Here we give the distance to the site's neighbours and change in volume per atom of 12 phosphorus-doped crystals that contain tin. The values come from PBEsol calculations in VASP.

| crystal | crystal structure | defect | mean distance to neighbours (Å) | change in volume (%) |
|---|---|---|---|---|
| Si2Sn | F222 | P-doped, +1.6% biaxial strain in the (110) plane, cell of 30 atoms | 2.403 | -0.35 |
| SnS2 | Fd-3m | P-doped, cell of 24 atoms | 2.587 | 0.58 |
| GeSn2Te2Se | P3m1 | P-doped, cell of 24 atoms | 2.801 | -2.88 |
| Cu2ZnSnSe4 | I-4 | P-doped, cell of 32 atoms | 2.427 | -1.63 |
| Si3GeSn2 | Imm2 | P-doped, cell of 30 atoms | 2.585 | 0.05 |
| Sn | diamond | P-doped, cell of 32 atoms | 2.655 | -1.12 |
| InCo3SnS2 | R-3m | P-doped, cell of 28 atoms | 2.431 | -1.80 |
| PbSnS2 | R-3m | P-doped, cell of 28 atoms | 2.830 | 0.10 |
| Si5Ge6Sn | Pmm2 | P-doped, cell of 24 atoms | 2.448 | -0.91 |
| Si7Sn | I-42m | P-doped, cell of 32 atoms | 2.344 | -0.72 |
| Si3Sn | R3m | P-doped, +3% biaxial strain in the (0001) plane, cell of 28 atoms | 2.531 | -0.69 |
| SnO2 | rutile | P-doped, +2% biaxial strain in the (001) plane, cell of 24 atoms | 2.392 | 2.95 |

The change in volume per atom is largest for P-doped SnO2 (2.95 %) and smallest for P-doped GeSn2Te2Se (-2.88 %). In this table, the distance to the site's neighbours and the change in volume per atom show no clear relation. P-doped Si2Sn and P-doped SnO2 have nearly the same distance to the site's neighbours: 2.403 Å and 2.392 Å. Their change in volume per atom differs clearly, -0.35 % against 2.95 %.